For 6 crystals of space group Cm, the effective electron mass, band gap and effective hole mass were calculated with PBE+U, using SIESTA. The results are given in the following table. Structural relaxation had been carried out earlier with PBEsol, not with the method of these calculations. The mean atomic mass requires no calculation of the kind described here. It is fixed by the formula.

\begin{tabular}{lrrrr}
\hline
crystal & electron mass (mₑ) & band gap (eV) & mean atomic mass (u) & hole mass (mₑ) \\
\hline
HfTi3S8 & 0.9 & 0.354 & 48.2 & 0.93 \\
TiMn2MoO7 & 2.4 & 0.939 & 33.2 & 1.36 \\
Mn2MoSiO7 & 2.2 & 0.958 & 31.4 & 1.45 \\
Ba3Al2SnO8 & 0.5 & 1.958 & 50.9 & 2.02 \\
Ba3ZrAl2O8 & 0.6 & 2.780 & 48.9 & 1.71 \\
Ba3HfAl2O8 & 0.5 & 2.852 & 55.2 & 1.84 \\
\hline
\end{tabular}

Among these crystals the band gap is largest for Ba3HfAl2O8 (2.852 eV) and smallest for HfTi3S8 (0.354 eV). The data show that a larger band gap is usually found alongside a larger effective hole mass. One departure from this concerns Ba3Al2SnO8 and Ba3ZrAl2O8. Although the effective hole mass of Ba3Al2SnO8 is larger, at 2.02 mₑ against 1.71 mₑ, its band gap is smaller, at 1.958 eV against 2.780 eV.